This entry gives the calculated ionisation energy, minimum direct gap and electron affinity for 9 films that contain oxygen, obtained with HSEsol in the unnamed code. Before these calculations, a relaxation with r2SCAN fixed the crystal structures.

\begin{tabular}{lrrrrr}
\hline
crystal & crystal structure & film & ionisation energy (eV) & minimum direct gap (eV) & electron affinity (eV) \\
\hline
Mg3Zn2CdO6(10-10) & P31m & 5.0 Å & 6.897 & 3.56 & 3.34 \\
MgZnO2(010) & C2/m & 6.0 Å & 5.793 & 2.56 & 3.23 \\
Cs2O(11-20) & R-3m & 10.3 Å & 2.776 & 1.76 & 1.08 \\
TiZnO3(0001) & R-3 & 9.2 Å & 7.459 & 4.96 & 2.59 \\
CdO(001) & P4\_2/mnm & 7.2 Å & 6.596 & 1.77 & 4.83 \\
LiNbO3(001) & C2/c & 9.8 Å & 7.262 & 4.15 & 3.11 \\
MgZn4O5(100) & C2/m & 8.7 Å & 5.517 & 0.84 & 4.68 \\
TaVO5(010) & P2\_1/m & 3.7 Å & 8.007 & 3.44 & 4.58 \\
NaIO4(001) & I4\_1/a & 11.4 Å & 9.586 & 4.02 & 5.57 \\
\hline
\end{tabular}

No crystal here exceeds TiZnO3(0001) in minimum direct gap (4.96 eV), and none falls below MgZn4O5(100) (0.84 eV). A larger minimum direct gap generally goes along with a higher ionisation energy in this table, although the trend is not strict. Against the trend, the ionisation energy of TiZnO3(0001) is lower than that of NaIO4(001), 7.459 eV against 9.586 eV, although its minimum direct gap is larger, 4.96 eV against 4.02 eV. Compare Cs2O(11-20) and CdO(001). Their minimum direct gaps almost agree, 1.76 eV against 1.77 eV, but their ionisation energies differ clearly, 2.776 eV against 6.596 eV.